A table of 17 point defects in crystals that contain selenium is given below, with the density of states near the Fermi level and change in volume per atom of each. These quantities were computed with r2SCAN+D3(BJ), and GPAW was used for the calculations.

| crystal | crystal structure | defect | DOS within 0.4 eV of the Fermi level (states/eV per atom) | change in volume (%) |
|---|---|---|---|---|
| HfTiSe4 | P-3m1 | 25% Cl | 0.44 | −4.490 |
| ZrTiSeS3 | P3m1 | As-doped, cell of 24 atoms | 0.25 | −0.832 |
| HfTi4Se5S5 | P3m1 | 20% As | 0.29 | −0.616 |
| PtTeSe | P3m1 | Rh-doped, cell of 27 atoms | 0.25 | −0.357 |
| Ta2Se | P4/nmm | Cl-doped, cell of 24 atoms | 0.60 | 0.074 |
| VWSe2S2 | P3m1 | 25% P | 0.27 | 0.138 |
| TaMoTe2Se2 | P3m1 | I-doped, cell of 24 atoms | 0.24 | 0.262 |
| TiPt3Se7S | Pm | 14.3% Br | 0.31 | 0.958 |
| TiMoTe2Se2 | P3m1 | Bi-doped, cell of 24 atoms | 0.38 | 1.323 |
| NbWSe4 | P-6m2 | 6.25% Bi | 0.32 | 1.394 |
| TaWSeS3 | P3m1 | Sb-doped, cell of 24 atoms | 0.53 | 1.476 |
| Pt3Se5S | R3 | 20% Bi | 0.27 | 1.902 |
| NbWSe2S2 | P-6m2 | Sb-doped, cell of 24 atoms | 0.38 | 2.396 |
| PtSe2 | CdI2 type | Te-doped, cell of 27 atoms | 0.21 | 3.464 |
| HfTiTe2Se2 | P3m1 | Sn-doped, cell of 24 atoms | 0.23 | 3.528 |
| NbMoSe4 | P-6m2 | 25% Bi | 0.68 | 4.698 |
| HfPtTeSe3 | Pm | 16.7% I | 0.40 | 5.240 |

A clear link between change in volume per atom and density of states near the Fermi level is not apparent in this set of crystals. The change in volume per atom ranges from −4.490 % for HfTiSe4 with 25% Cl to 5.240 % for HfPtTeSe3 with 16.7% I.